Calculated density, lattice parameter a and formation energy of crystals of space group I4mm that contain ruthenium

The 10 crystals of space group I4mm that contain ruthenium in the table below were treated with r2SCAN in the unnamed plane-wave code, and their calculated density, lattice parameter a and formation energy are listed.

| crystal | density (g/cm³) | a (Å) | formation energy (eV/atom) |
|---|---|---|---|
| Al6CuRuMo | 4.605 | 4.0158 | -0.06 |
| Al3NiRu | 6.126 | 3.0552 | -0.66 |
| TiAlRu | 6.631 | 3.0975 | -0.68 |
| Ta4CrRu3N4 | 13.405 | 4.2605 | -0.70 |
| LaRuSi3 | 5.942 | 4.2640 | -0.73 |
| Ta4Cr3RuN4 | 12.762 | 4.2521 | -0.78 |
| Ti2Al2RhIrRu2 | 9.629 | 4.3157 | -1.00 |
| SrZnRuO4 | 6.008 | 3.7947 | -1.55 |
| KLaRuO4 | 6.024 | 3.8779 | -2.16 |
| Sr3ZrRuO7 | 5.576 | 4.0414 | -2.82 |

Within this set, the formation energy does not vary with the lattice parameter a in any systematic way.